**Crystals that contain silicon: band gaps**

For 8 crystals that contain silicon, HSE06+D3(BJ) calculations in the unnamed code yield the band gaps shown in the table. The crystal structures come from an earlier relaxation with PBEsol. The mean atomic mass column reflects the formula of each crystal, not a computed value.

```
crystal       structure  band gap (eV)  mean atomic mass (u)
HfBeSi         P6_3/mmc          0.000                    72
SiGeSn2O8          Immm          3.348                    39
SiGe4SnN8           R3m          2.806                    39
SiO2             P6_422          7.405                    20
Mg2SiO4           P-3m1          6.588                    20
Mg4Si2GeSnN8         P1          4.063                    29
TiSiN2O              Cc          3.809                    24
HfSiO4            F-43m          6.318                    45
```

In general, where the band gap is larger, the mean atomic mass is lower. HfSiO4 and TiSiN2O go the other way. HfSiO4 has the larger band gap, 6.318 eV against 3.809 eV, and still its mean atomic mass is higher, 45 u against 24 u. For the 5 crystals that contain oxygen, the band gap averages 5.494 eV. The rest average 2.290 eV. SiO2 tops the table in band gap with 7.405 eV. HfBeSi sits at the bottom with 0.000 eV.